I ran PBEsol0 calculations in VASP on 12 crystals of three elements to get their mean nearest-neighbour distance and band gap. The table gives the results.

| crystal | structure | mean nearest-neighbour distance (Å) | band gap (eV) |
|---|---|---|---|
| MgCdS2 | P-4m2 | 2.4570 | 3.779 |
| B2AsN | P-4m2 | 1.7626 | 1.253 |
| Ga3InP4 | P-43m | 2.3759 | 2.707 |
| B4As3N | P-43m | 1.8245 | 1.637 |
| Ga3InAs4 | P-43m | 2.4623 | 1.651 |
| MgSiAs2 | I-42d | 2.4049 | 2.328 |
| Ga3InSb4 | P-43m | 2.6558 | 1.141 |
| B4AsN3 | P-43m | 1.6774 | 2.249 |
| In6AsN5 | P31m | 2.1739 | 1.071 |
| Sc6AsN5 | P31m | 2.1192 | 3.422 |
| CaSiAs2 | I-42d | 2.4750 | 2.109 |
| Al6AsN5 | P31m | 1.9253 | 4.741 |

In this set the band gap is smallest for In6AsN5 (1.071 eV) and largest for Al6AsN5 (4.741 eV). In this set the mean nearest-neighbour distance does not follow the band gap in any clear way. In the series Ga3InP4 2.707 eV, Ga3InAs4 1.651 eV, Ga3InSb4 1.141 eV, where only one element changes down its group, the band gap decreases every time.